Calculated effective electron mass, formation energy and mean nearest-neighbour distance of crystals that contain copper

Below are 12 crystals that contain copper with their effective electron mass, formation energy and mean nearest-neighbour distance, as calculated in the unnamed code with r2SCAN. Unlike the other columns, the mean atomic mass needs no calculation beyond the formula.

| crystal | mean atomic mass (u) | electron mass (mₑ) | formation energy (eV/atom) | mean nearest-neighbour distance (Å) |
|---|---|---|---|---|
| AlGaCu2O4 (P2/m) | 36.0 | 0.59 | -1.8914 | 1.876 |
| Cu2PbO2 (I4_1/amd) | 73.3 | 0.37 | -0.6999 | 1.961 |
| YCuTe2 (I-42d) | 101.9 | 1.42 | -0.8476 | 2.710 |
| NaLi3Cu4O4 (Imm2) | 30.2 | 0.65 | -1.2059 | 1.892 |
| Sc2CuAgS4 (I-42m) | 48.7 | 1.51 | -1.3447 | 2.378 |
| GaCdCuS3 (Cc) | 57.0 | 0.14 | -0.7342 | 2.313 |
| CuAsS2 (Pnma) | 50.6 | 0.42 | -0.2417 | 2.234 |
| Cu2HgSiSe3S (Cm) | 78.1 | 0.09 | -0.3915 | 2.301 |
| GaIn2Cu3O6 (C2/m) | 48.8 | 0.49 | -1.3735 | 1.906 |
| GaCuTe2 (I-42d) | 97.1 | 0.07 | -0.3459 | 2.590 |
| LiTa2CuO6 (R-3) | 52.8 | 0.64 | -2.5816 | 1.989 |
| Cd3Cu2Sn3O8 (C2) | 59.3 | 0.52 | -1.0952 | 1.990 |

On the whole, the effective electron mass and the formation energy move in opposite directions: a larger effective electron mass tends to come with a lower formation energy. YCuTe2 and GaIn2Cu3O6 do not follow this. The effective electron mass of YCuTe2 is larger (1.42 mₑ versus 0.49 mₑ), but its formation energy of -0.8476 eV/atom is higher than the -1.3735 eV/atom of GaIn2Cu3O6. The effective electron mass ranges from 0.07 mₑ for GaCuTe2 up to 1.51 mₑ for Sc2CuAgS4. The effective electron mass hardly differs between NaLi3Cu4O4 (0.65 mₑ) and LiTa2CuO6 (0.64 mₑ). The formation energy does, though: -1.2059 eV/atom for NaLi3Cu4O4, -2.5816 eV/atom for LiTa2CuO6. Not every crystal in this list is necessarily one that can be made, since calculations of this kind don't show that, and some exist only on paper.